## Crystals that contain rhodium compared by Drude plasma energy and electron–phonon coupling constant

Below are the Drude plasma energy and electron–phonon coupling constant of 7 crystals that contain rhodium. The values are results of PBEsol calculations carried out with the unnamed code.

```
crystal    structure  Drude plasma energy (eV)  electron–phonon coupling λ
TaRhRu2       P4/mmm                     7.080                       0.528
CaRh2P2       I4/mmm                     3.039                       0.524
BaRh2P2       I4/mmm                     4.286                       0.488
NiRh2           Immm                     6.042                       0.354
Cu2RhIr         P3m1                     5.829                       0.313
LaRh2    cubic Laves                     3.607                       0.299
Cu2Rh      CdI2 type                     6.621                       0.264
```

TaRhRu2 has the highest Drude plasma energy (7.080 eV) and CaRh2P2 the lowest (3.039 eV). The values show no clear connection between electron–phonon coupling constant and Drude plasma energy. For TaRhRu2 and CaRh2P2, the electron–phonon coupling constant is nearly the same (0.528, 0.524), whereas the Drude plasma energy is 7.080 eV for TaRhRu2 and 3.039 eV for CaRh2P2.